# Point defects in crystals that contain oxygen: gap between filled and empty levels, distance to the site's neighbours and change in volume per atom

This section reports gap between filled and empty levels, distance to the site's neighbours and change in volume per atom of 9 point defects in crystals that contain oxygen, computed with PBEsol in the unnamed plane-wave code.

| crystal | crystal structure | defect | gap between filled and empty levels (eV) | mean distance to neighbours (Å) | change in volume (%) |
|---|---|---|---|---|---|
| Sr3V2O8 | R-3m | S-doped, cell of 52 atoms | 3.024 | 2.14 | 2.75 |
| CaTiGeO5 | C2/c | In-doped, cell of 32 atoms | 0.000 | 2.13 | 2.44 |
| NaHO | P2_1/m | 12.5% Ba | 0.000 | 2.88 | 41.42 |
| ScZnInO4 | R3m | Ge-doped, cell of 28 atoms | 0.000 | 2.01 | -1.23 |
| BaSn2PbO6 | Amm2 | 16.7% F | 0.000 | 2.34 | 10.83 |
| LiNbO2 | P6_3/mmc | 6.25% Se | 1.505 | 2.38 | 6.20 |
| Cu2O | Pn-3m | In-doped, cell of 48 atoms | 0.604 | 2.32 | 2.42 |
| YTaO4 | P2/c | 3.12% Se | 3.132 | 2.46 | 4.67 |
| Hf2SiSnO8 | I-4m2 | Ge-doped, cell of 48 atoms | 3.348 | 1.76 | 0.77 |

In these data the gap between filled and empty levels is not a useful indicator of the change in volume per atom.